Computed elastic constant C12 and mean nearest-neighbour distance: crystals of the ReO3 type

The table lists the elastic constant C12 and mean nearest-neighbour distance of 7 crystals of the ReO3 type, as calculated with PBE in GPAW. No calculation is needed for the mean atomic mass, which is given by the formula.

| crystal | mean atomic mass (u) | C12 (GPa) | mean nearest-neighbour distance (Å) |
|---|---|---|---|
| AlF3 | 21 | 39.0 | 1.828 |
| WO3 | 58 | 43.3 | 1.914 |
| ScF3 | 25 | 18.6 | 2.029 |
| YF3 | 36 | 13.5 | 2.182 |
| WSe3 | 105 | 30.2 | 2.471 |
| YCl3 | 49 | 6.8 | 2.637 |
| YBr3 | 82 | 6.1 | 2.792 |

For WO3, an elastic constant C12 of 43.3 GPa is calculated, which is the highest in the table. The lowest elastic constant C12 is that of YBr3, 6.1 GPa. Mean nearest-neighbour distance and elastic constant C12 tend to run in opposite directions: where the mean nearest-neighbour distance is larger, the elastic constant C12 is mostly lower. An exception is found for WO3 and AlF3: the mean nearest-neighbour distance of WO3 is larger (1.914 Å against 1.828 Å), yet its elastic constant C12 is higher (43.3 GPa against 39.0 GPa). The mean elastic constant C12 is 8.8 GPa for the 3 crystals that contain yttrium and 32.8 GPa for all others.